For 8 crystals of space group Pm, we calculate the formation energy and net spin moment per atom with PBE, running the calculations in VASP, and collect the results in the table below. One column, the mean atomic mass, stands apart: the formula determines it, not the calculations. Whether every one of these crystals can be made is a question such calculations leave open. Some exist only on paper.

```
crystal	formation energy (eV/atom)	mean atomic mass (u)	net moment per atom (μB)
Mn2Rh2Pb3Sb	0.02	132.38	0.000
ZrTi3W4Si8	-0.37	74.68	0.008
Hf2Ta3CrSb2	-0.03	149.42	0.135
Co2Ni2SiGe	-0.35	55.99	0.153
Co2Pd2SiGe	-0.37	71.90	0.188
Co2Pt2SiGe	-0.36	101.46	0.191
V3MnAs2	-0.30	59.60	0.291
Fe3Ni5B4	-0.25	42.02	0.556
```

- No crystal here has a net spin moment per atom above that of Fe3Ni5B4, 0.556 μB, and none falls below that of Mn2Rh2Pb3Sb, 0.000 μB.
- Where the net spin moment per atom is larger, the mean atomic mass tends to be lower.
- Compare Co2Pt2SiGe with Co2Ni2SiGe. The net spin moment per atom is larger for Co2Pt2SiGe, 0.191 μB against 0.153 μB, and still the mean atomic mass of Co2Pt2SiGe is higher: 101.46 u against 55.99 u.
- Each step down the group brings a larger value of the net spin moment per atom: Co2Ni2SiGe 0.153 μB, Co2Pd2SiGe 0.188 μB, Co2Pt2SiGe 0.191 μB.